The following values of net spin moment per atom and Fermi velocity were obtained from LAK calculations in VASP 6.6.1 for 6 crystals of the WC type. The crystal structures had been relaxed with PBEsol before these calculations. Unlike the other columns, the mean atomic mass is not calculated but taken from the formula.

```
crystal,net moment per atom (μB),mean Fermi velocity (×10⁵ m/s),mean atomic mass (u)
CoAg,0.9,6.23,83
CoCu,0.9,5.67,61
CoPd,1.1,3.64,83
HfCr,1.2,3.43,115
HfV,0.7,2.88,115
TiAu,0.5,2.67,122
```

The Fermi velocity ranges from 2.67 ×10⁵ m/s for TiAu to 6.23 ×10⁵ m/s for CoAg. On the whole, a higher mean atomic mass goes together with a lower Fermi velocity in this table. One exception concerns CoAg and CoCu. The mean atomic mass is higher for CoAg (83 u) than for CoCu (61 u), while the Fermi velocity of CoAg, at 6.23 ×10⁵ m/s, is higher than that of CoCu, at 5.67 ×10⁵ m/s. Separating the 3 crystals that contain cobalt from the rest gives a mean Fermi velocity of 5.18 ×10⁵ m/s for the former and 2.99 ×10⁵ m/s for the latter.